# Calculated estimated Vickers hardness and lattice parameter c for crystals of space group Amm2

The workflow computed estimated Vickers hardness and lattice parameter c for 12 crystals of space group Amm2. It used GFN1-xTB as the method and tblite 0.8.0 as the program. The results are collected in the following table. The column for mean atomic mass does not come from the calculations. It is derived from the formula of each crystal.

```
crystal       estimated Vickers hardness (GPa)  mean atomic mass (u)   c (Å)
B4SbP3                                    17.2                  32.2   9.443
Al4AsP3                                    5.4                  34.5  11.102
Si7Sn                                      6.0                  39.4  11.393
Al8As5P3                                   4.8                  42.7  11.121
Al2Ga2SbP3                                 5.0                  51.0  11.332
Si5GeSn2                                   4.6                  56.3  11.638
Al10GaInAs12                               3.8                  56.4  11.186
GaIn3AsN3                                  3.7                  66.4  10.450
Ga4SbAs2P                                  4.4                  72.7  11.684
AlGa3SbAs3                                 3.9                  72.8  11.640
In4AsP3                                    3.3                  78.4  11.984
In8As5P3                                   2.6                  86.6  12.081
```

The highest estimated Vickers hardness in the table is that of B4SbP3, 17.2 GPa. The lowest is that of In8As5P3, 2.6 GPa. As a rule, the estimated Vickers hardness is lower in crystals whose mean atomic mass is higher. Compare Ga4SbAs2P with Al10GaInAs12. The mean atomic mass is 72.7 u for Ga4SbAs2P and 56.4 u for Al10GaInAs12, so it is higher for Ga4SbAs2P. The estimated Vickers hardness is 4.4 GPa for Ga4SbAs2P and 3.8 GPa for Al10GaInAs12, which is higher for Ga4SbAs2P. The comparison of AlGa3SbAs3 with GaIn3AsN3 gives another exception. AlGa3SbAs3 reaches the higher mean atomic mass of the two, with 72.8 u for AlGa3SbAs3 and 66.4 u for GaIn3AsN3. For estimated Vickers hardness, the value of AlGa3SbAs3 is higher, with 3.9 GPa for AlGa3SbAs3 and 3.7 GPa for GaIn3AsN3. Consider the 8 crystals that contain arsenic. Their estimated Vickers hardness averages 4.0 GPa. The remaining crystals average 8.2 GPa.